Listed below are the mean nearest-neighbour distance, density and entropy at 298 K of 12 crystals of two elements. All values were calculated with PBEsol in Quantum ESPRESSO 7.5.

| crystal | mean nearest-neighbour distance (Å) | density (g/cm³) | entropy at 298 K (J/(K·mol of atoms)) |
|---|---|---|---|
| SrBr2 (fluorite) | 3.1623 | 4.220 | 46.8 |
| Mg2Pb (antifluorite) | 2.9588 | 5.326 | 38.1 |
| AgAu (P4/mmm) | 2.8503 | 15.121 | 43.8 |
| AgPt (P4/mmm) | 2.7471 | 15.993 | 40.7 |
| RuTe2 (Pa-3) | 2.6472 | 9.031 | 32.1 |
| HfS (WC type) | 2.5814 | 10.505 | 26.2 |
| PbF2 (fluorite) | 2.5537 | 7.940 | 37.3 |
| GaPd (P2_13) | 2.5324 | 10.083 | 35.6 |
| MoP (NiAs type) | 2.4400 | 7.467 | 22.7 |
| BePd (CsCl type) | 2.4244 | 8.736 | 24.0 |
| CdF2 (fluorite) | 2.3299 | 6.413 | 28.1 |
| TaO (Pm-3m) | 2.0958 | 13.323 | 23.0 |

- SrBr2 has the highest entropy at 298 K in the table (46.8 J/(K·mol of atoms)), and MoP has the lowest entropy at 298 K (22.7 J/(K·mol of atoms)).
- In general, the entropy at 298 K is higher for crystals whose mean nearest-neighbour distance is larger.
- RuTe2 runs against this tendency: its mean nearest-neighbour distance is larger than that of PbF2 (2.6472 Å vs. 2.5537 Å), but its entropy at 298 K is lower (32.1 J/(K·mol of atoms) vs. 37.3 J/(K·mol of atoms)).
- HfS is a further exception: its mean nearest-neighbour distance is larger than that of GaPd (2.5814 Å vs. 2.5324 Å), yet its entropy at 298 K is lower than that of GaPd (26.2 J/(K·mol of atoms) vs. 35.6 J/(K·mol of atoms)).